Crystals of space group Pmmm that contain oxygen: mean nearest-neighbour distance, formation energy and density

The following table reports calculated mean nearest-neighbour distance, formation energy and density for 14 crystals of space group Pmmm that contain oxygen. The calculations were made with SevenNet-0, and SevenNet 0.13.0 was used throughout.

| crystal | mean nearest-neighbour distance (Å) | formation energy (eV/atom) | density (g/cm³) |
|---|---|---|---|
| Na3InO2 | 2.2902 | -0.9910 | 3.35 |
| CaCuSO | 2.2493 | -1.2036 | 3.93 |
| SrZrRuPbO6 | 2.1870 | -2.0812 | 7.03 |
| KNaTaNbO6 | 2.1704 | -2.5651 | 5.52 |
| HfSnO4 | 2.0904 | -2.6380 | 7.91 |
| Hf3GeO8 | 2.0277 | -3.0409 | 8.47 |
| Sc2TaNbO8 | 2.0204 | -3.1014 | 5.54 |
| ZrHfTi2O8 | 2.0156 | -3.2070 | 5.74 |
| ZrHf2SiO8 | 1.9780 | -3.1063 | 7.11 |
| ZrGe3O8 | 1.9277 | -2.0024 | 5.65 |
| HfGe3O8 | 1.9269 | -2.0782 | 6.89 |
| TiGe3O8 | 1.9124 | -2.0016 | 5.44 |
| HfSi2SnO8 | 1.8930 | -2.3784 | 6.35 |
| HfTiSi2O8 | 1.8587 | -2.7975 | 5.70 |

Of the crystals in the table, Na3InO2 has the largest mean nearest-neighbour distance, at 2.2902 Å, and HfTiSi2O8 the smallest, at 1.8587 Å. Within this set of crystals, the mean nearest-neighbour distance shows no evident dependence on the formation energy. The series TiGe3O8 1.9124 Å, ZrGe3O8 1.9277 Å, HfGe3O8 1.9269 Å differs in one element only, taken successively down a group, but the mean nearest-neighbour distance does not change monotonically.